## Computed density and volume per atom for crystals of two elements

For 8 crystals of two elements, the density and volume per atom come from calculations with LDA in VASP 6.6.1. The table collects them. The calculations do not give the mean atomic mass. It is derived from the formula of each crystal.

```
crystal           density (g/cm³)  mean atomic mass (u)  volume per atom (Å³)
Y3Mg (P-6m2)                  4.3                 72.76                 28.07
AsTe (rock salt)              6.8                101.26                 24.56
LuSe (rock salt)             10.1                126.97                 20.93
PbO (wurtzite)                9.1                111.60                 20.29
Al2P3 (P-4m2)                 3.0                 29.38                 16.10
SrO (NiAs type)               5.4                 51.81                 16.05
ScZn3 (Fm-3m)                 6.8                 60.27                 14.76
AlNi (rock salt)              5.3                 42.84                 13.40
```

The density ranges from 3.0 g/cm³ for Al2P3 to 10.1 g/cm³ for LuSe. As a tendency, the density is higher in crystals whose mean atomic mass is higher.

Compare Y3Mg with SrO. The mean atomic mass is 72.76 u for Y3Mg and 51.81 u for SrO. The density is 4.3 g/cm³ for Y3Mg and 5.4 g/cm³ for SrO, so it is lower for the crystal with the higher mean atomic mass. Y3Mg has heavier atoms than SrO, yet a lower density. Its atoms take up more room (28.07 Å³ against 16.05 Å³ per atom). That accounts for the lower density.

Measured volumes are usually slightly larger than those from LDA. So the calculated densities are slightly too high.